### Crystals that contain hafnium: minimum direct gaps

Calculations with PBE0 in VASP gave the minimum direct gaps of 8 crystals that contain hafnium, which are collected in the table. Structural relaxation had been carried out earlier with PBE, not with the method of these calculations. Mean atomic masses follow from the formulas alone and are not part of the computed results.

```
crystal                    minimum direct gap (eV)  mean atomic mass (u)
HfPtSn (half-Heusler)                          3.1                164.09
HfPbO3 (cubic perovskite)                      4.2                 86.74
HfTiPb2O6 (Pmm2)                               4.4                 73.68
Ba2HfTiO6 (Pmm2)                               5.0                 59.70
Sr2HfTiO6 (Amm2)                               5.5                 49.76
HfO2 (P2_1/c)                                  6.4                 70.16
Zr3HfO8 (I-42m)                                6.6                 48.35
ZrHfO4 (P-4m2)                                 6.7                 55.62
```

The largest minimum direct gap in the table is that of ZrHfO4, at 6.7 eV, and the smallest is that of HfPtSn, at 3.1 eV. In general, the mean atomic mass is lower where the minimum direct gap is larger. An exception is found in HfO2 and Ba2HfTiO6: the minimum direct gap of HfO2 is larger (6.4 eV against 5.0 eV), but its mean atomic mass of 70.16 u is higher than the 59.70 u of Ba2HfTiO6.